### Crystals that contain phosphorus compared by formation energy and density of states near the Fermi level

For 16 crystals that contain phosphorus, the table gives the formation energy and density of states near the Fermi level as calculated with PBE+D3(BJ) in GPAW 26.7.0.

| crystal | formation energy (eV/atom) | DOS within 0.2 eV of the Fermi level (states/eV per atom) |
|---|---|---|
| Ag2PH2Cl (Amm2) | 0.0829 | 0.1 |
| Al4As2PN (Pmm2) | 0.0922 | 0.2 |
| Pt2PBr (R3m) | -0.2141 | 0.2 |
| AlAuPCl (R3m) | -0.2879 | 0.2 |
| ZnCu2P2 (I4/mmm) | 0.0852 | 0.3 |
| NbPF (P-6m2) | -0.9956 | 0.4 |
| PtPI (P3m1) | -0.2031 | 0.4 |
| Ge2P2Te (P-3m1) | 0.0969 | 0.4 |
| Hg6SbP (P-6m2) | 0.2648 | 0.5 |
| VTlP2Br2 (P-6m2) | -0.3581 | 0.5 |
| V2AsPS6 (Cm) | -0.5748 | 0.5 |
| Ti2As3P2Cl3 (Cm) | -0.5853 | 0.5 |
| TiPTe3 (R-3) | -0.2619 | 0.6 |
| PTeBr (P-6m2) | 0.3117 | 0.6 |
| WPCl (P-6m2) | -0.0122 | 0.6 |
| TaPF (P3m1) | -0.9752 | 0.6 |

The formation energy ranges from -0.9956 eV/atom for NbPF to 0.3117 eV/atom for PTeBr. We find no clear connection between the density of states near the Fermi level and the formation energy of these crystals.